The mean nearest-neighbour distance and effective hole mass of crystals that contain iodine

Below are calculated values for 9 crystals that contain iodine. The table gives the mean nearest-neighbour distance and effective hole mass, computed with r2SCAN+D3(BJ) in GPAW. The calculations do not give the mean atomic mass. It is derived from the formula of each crystal.

```
crystal                   mean nearest-neighbour distance (Å)  mean atomic mass (u)  hole mass (mₑ)
Be4I5Br3 (P1)                                            2.29                  75.9            2.96
SI2 (rutile)                                             2.70                  95.3            1.12
CuI (zinc blende)                                        2.60                  95.2            0.48
SI (Aea2)                                                2.23                  79.5            0.65
BiI (C2/m)                                               3.08                 167.9            0.49
TeI2 (rutile)                                            2.99                 127.1            0.86
CuI (P3m1)                                               2.59                  95.2            0.75
KGeI3 (cubic perovskite)                                 3.18                  98.5            0.04
CdI2 (P6_3mc)                                            3.00                 122.1            0.75
```

- The mean nearest-neighbour distance ranges from 2.23 Å for SI to 3.18 Å for KGeI3.
- The mean nearest-neighbour distance and the mean atomic mass tend to rise together. A larger mean nearest-neighbour distance usually comes with a higher mean atomic mass.
- Compare KGeI3 with TeI2. The mean nearest-neighbour distance is 3.18 Å for KGeI3 and 2.99 Å for TeI2. The mean atomic mass is 98.5 u for KGeI3 and 127.1 u for TeI2, so it is lower for the crystal with the larger mean nearest-neighbour distance.